Table: Poisson's ratio, bulk modulus, shear modulus and volume per atom for crystals of four elements

Below are calculated Poisson's ratio, bulk modulus, shear modulus and volume per atom for 12 crystals of four elements. The method throughout is PET-OMat-S, and the code is UPET.

\begin{tabular}{lrrrr}
\hline
crystal & Poisson's ratio & bulk modulus (GPa) & shear modulus (GPa) & volume per atom (Å³) \\
\hline
Ca6As3Br2Cl (P31m) & 0.3922 & 31.61 & 7.34 & 31.67 \\
AlGaAg2Te4 (I-4) & 0.3260 & 41.13 & 16.20 & 31.59 \\
YHfNbAl (Pmm2) & 0.4230 & 82.31 & 13.37 & 21.69 \\
ZrNb2PdSi4 (Pm) & 0.3251 & 132.98 & 52.65 & 16.14 \\
PtIrWMo (Pmm2) & 0.2726 & 286.77 & 153.73 & 15.24 \\
TiVNiGe (Pmn2\_1) & 0.3557 & 146.02 & 46.64 & 13.93 \\
MnAlNiPd (P4mm) & 0.3535 & 142.96 & 46.41 & 13.45 \\
Sc2GaIn2N5 (C2/m) & 0.2517 & 173.17 & 103.06 & 11.84 \\
Sc3GaIn2N6 (Pm) & 0.2822 & 153.56 & 78.26 & 11.80 \\
Ta5NbC2N4 (Imm2) & 0.2560 & 292.44 & 170.45 & 11.76 \\
Sc4AlIn2N7 (R3m) & 0.2512 & 188.59 & 112.53 & 11.52 \\
MnCoNi2B2 (Cm) & 0.3133 & 218.05 & 92.99 & 8.96 \\
\hline
\end{tabular}

There is a rough trend in the table: a higher shear modulus mostly comes with a lower Poisson's ratio. An exception to watch for is PtIrWMo. Its shear modulus of 153.73 GPa is above the 103.06 GPa of Sc2GaIn2N5, and still its Poisson's ratio (0.2726) is higher than that of Sc2GaIn2N5 (0.2517).

We see the same kind of break with TiVNiGe and AlGaAg2Te4 too. For shear modulus, TiVNiGe has 46.64 GPa and AlGaAg2Te4 has 16.20 GPa, so the shear modulus of TiVNiGe is higher. For Poisson's ratio, however, TiVNiGe has 0.3557 and AlGaAg2Te4 has 0.3260, which means the Poisson's ratio of TiVNiGe is higher. Of all the entries, YHfNbAl has the highest Poisson's ratio, at 0.4230, and Sc4AlIn2N7 has the lowest, at 0.2512. Averaged over the 4 crystals that contain nitrogen, the Poisson's ratio is 0.2603, compared with 0.3452 for the remaining ones.